Below are maximum gap near the Fermi level and maximum atomic spin moment for 7 point defects in crystals that contain fluorine. The values were computed with LDA, using SIESTA 5.4.2. The calculations use structures relaxed earlier with PBE.

```
crystal   crystal structure                                                               defect  max. gap near the Fermi level (eV)  max. spin moment of an atom (μB)
CaClF                P4/nmm                                         Ca vacancy, cell of 47 atoms                               5.883                              0.21
PbClF                P4/nmm                                          F vacancy, cell of 23 atoms                               2.381                              0.24
LiBiF6                  R-3                                    Li interstitial, cell of 33 atoms                               5.321                              0.18
Cs2NaYF6              Fm-3m                                         Cs vacancy, cell of 29 atoms                               6.665                              0.09
Li2HfF6               P-31m                                  Hf-on-Li antisite, cell of 27 atoms                               4.708                              0.39
LiF                  I4/mmm  Hg-doped, +0.5% biaxial strain in the (001) plane, cell of 32 atoms                               3.992                              0.42
CaCuF4               I4/mcm                                     H interstitial, cell of 25 atoms                               2.787                              0.60
```

Of the crystals listed, the H interstitial in CaCuF4 has the largest maximum atomic spin moment and the Cs vacancy in Cs2NaYF6 the smallest. As a tendency, maximum atomic spin moment is smaller in crystals whose maximum gap near the Fermi level is larger. Against the tendency: maximum gap near the Fermi level 3.992 eV for Hg-doped LiF and 2.381 eV for the F vacancy in PbClF, maximum atomic spin moment 0.42 μB and 0.24 μB. The maximum atomic spin moment of Hg-doped LiF is thus larger despite its larger maximum gap near the Fermi level.